The table below lists the change in volume per atom and distance to the site's neighbours of 10 point defects in crystals that contain gold, calculated with PET-MAD-S 1.6 in UPET 0.3.1.

| crystal | crystal structure | defect | change in volume (%) | mean distance to neighbours (Å) |
|---|---|---|---|---|
| CuAu3 | P4/mmm | Zn-doped, +1.5% biaxial strain in the (001) plane, cell of 32 atoms | -0.9 | 2.8069 |
| In2Au2BiSb | P-4m2 | 25% Sn | 0.9 | 2.8557 |
| AuSn | NiAs type | 12.5% Si | -3.0 | 2.6674 |
| In3Au2Sn | R3m | Bi-doped, cell of 24 atoms | 1.4 | 2.9584 |
| LuInAu2 | Heusler | 25% Al | -1.8 | 2.8326 |
| AuSb2 | Pa-3 | 12.5% Sn | -1.0 | 2.8176 |
| Cu5AuSn6 | P-3m1 | 5.56% In | -0.1 | 2.7769 |
| Cu5Au3Sn8 | P2/m | 6.25% Ga | -1.1 | 2.6949 |
| KAu5 | P6/mmm | Ba-doped, cell of 36 atoms | 0.6 | 3.5655 |
| CoAuSi2 | Pmn2_1 | 12.5% Cu | -1.5 | 2.5468 |

Among these crystals, AuSn with 12.5% Si has the smallest change in volume per atom (-3.0 %) and Bi-doped In3Au2Sn the largest (1.4 %). There is a clear tendency in the table. Crystals whose distance to the site's neighbours is larger usually have a change in volume per atom that is larger. Cu5AuSn6 with 5.56% In and LuInAu2 with 25% Al break the rule: LuInAu2 with 25% Al has a larger distance to the site's neighbours (2.8326 Å against 2.7769 Å) and still a smaller change in volume per atom (-1.8 % against -0.1 %). With 2.8557 Å and 2.8176 Å, In2Au2BiSb with 25% Sn and AuSb2 with 12.5% Sn are close in distance to the site's neighbours, yet their change in volume per atom is quite different, 0.9 % and -1.0 %. The 3 crystals that contain indium have a mean change in volume per atom of 0.2 %, the others one of -1.0 %.